Below are minimum direct gaps of 13 crystals that contain potassium, calculated with PBEsol using PySCF 2.15.1. The mean atomic mass is not a computed result, it follows from the formula.

| crystal | structure | mean atomic mass (u) | minimum direct gap (eV) |
|---|---|---|---|
| KH | rock salt | 20.05 | 3.28 |
| KLiH2O2 | P-4m2 | 13.34 | 3.27 |
| KLiH2S2 | P-4m2 | 18.70 | 2.99 |
| KAlO2 | Fd-3m | 24.52 | 2.87 |
| K2S | antifluorite | 36.75 | 2.67 |
| KLiH2Se2 | P-4m2 | 34.33 | 2.34 |
| KLi2Sb | Heusler | 43.68 | 1.75 |
| K2PdC2 | P-3m1 | 41.73 | 1.35 |
| K2Sn2Se5 | C2/c | 78.94 | 1.17 |
| K3P | Fm-3m | 37.07 | 1.00 |
| K3Sb | Fm-3m | 59.76 | 0.82 |
| K2Se3 | Cmc2_1 | 63.02 | 0.74 |
| K3Bi | Fm-3m | 81.57 | 0.31 |

- The largest minimum direct gap belongs to KH (3.28 eV) and the smallest to K3Bi (0.31 eV).
- Crystals with a larger minimum direct gap mostly have a lower mean atomic mass.
- KLi2Sb breaks the pattern relative to K3P, with a larger minimum direct gap (1.75 eV vs 1.00 eV) but a higher mean atomic mass (43.68 u vs 37.07 u).
- The minimum direct gap averages 2.97 eV over the 4 crystals that contain hydrogen and 1.41 eV over the rest.